The table below lists the surface energy and mean nearest-neighbour distance of 8 films with (001) faces, all calculated with PET-MAD-S 1.6 in UPET.

\begin{tabular}{lrrrr}
\hline
crystal & crystal structure & film & surface energy (J/m²) & mean nearest-neighbour distance (Å) \\
\hline
K2PdF4(001) & I4/mmm & 6.4 Å & 0.2 & 2.29 \\
TiSe(001) & Pnma & 15.7 Å & 1.0 & 2.54 \\
WPbS4(001) & I4\_1/a & 3.9 Å & 0.2 & 2.32 \\
HfO2(001) & P2\_1/c & 5.3 Å & 1.5 & 1.99 \\
ZrTi2N3(001) & Immm & 13.9 Å & 3.1 & 2.11 \\
PtRu2(001) & Immm & 12.2 Å & 3.2 & 2.62 \\
Sc2AlN3(001) & Immm & 9.2 Å & 3.0 & 2.05 \\
Zr(001) & fcc & 11.3 Å & 1.6 & 3.09 \\
\hline
\end{tabular}

There is no clear link between the surface energy and the mean nearest-neighbour distance in these results. At the top of the range, the mean nearest-neighbour distance of Zr(001) is largest, at 3.09 Å. At the bottom sits HfO2(001), with 1.99 Å.